We used SevenNet with SevenNet-0 to calculate the minimum optical phonon frequency, maximum zone-centre phonon frequency without LO shift and volume per atom of 10 crystals that contain copper, and the table summarizes what came out.

\begin{tabular}{lrrrr}
\hline
crystal & structure & min. optical phonon at Γ (cm⁻¹) & max. phonon at Γ, no LO shift (cm⁻¹) & volume per atom (Å³) \\
\hline
Mg5Cu2O7 & C2/m & 126 & 484.2 & 9.586 \\
Fe2Co3Cu3 & P-4m2 & 98 & 216.2 & 11.365 \\
Al5Ni4Cu & P4/m & 71 & 314.5 & 12.300 \\
NiCuRu & P3m1 & 99 & 260.2 & 12.315 \\
Co3Cu2 & P-3m1 & -67 & 274.9 & 12.735 \\
V2AlCu & P3m1 & 54 & 301.4 & 13.856 \\
BaY2CuO5 & Immm & -58 & 706.3 & 14.069 \\
TiCu2Mo & P-6m2 & 70 & 245.8 & 14.106 \\
InCuO2 & R-3m & 110 & 643.3 & 14.209 \\
CaCu2Sn2 & Cmcm & -40 & 208.6 & 21.806 \\
\hline
\end{tabular}

Sorting the crystals by maximum zone-centre phonon frequency without LO shift gives no clear ordering of the minimum optical phonon frequency. For the 3 crystals that contain oxygen, the mean maximum zone-centre phonon frequency without LO shift comes to 611.3 cm⁻¹, and for the rest it comes to 260.2 cm⁻¹.

Where the phonon table shows a negative frequency, this denotes an imaginary frequency, so the structure cannot be considered stable in this form.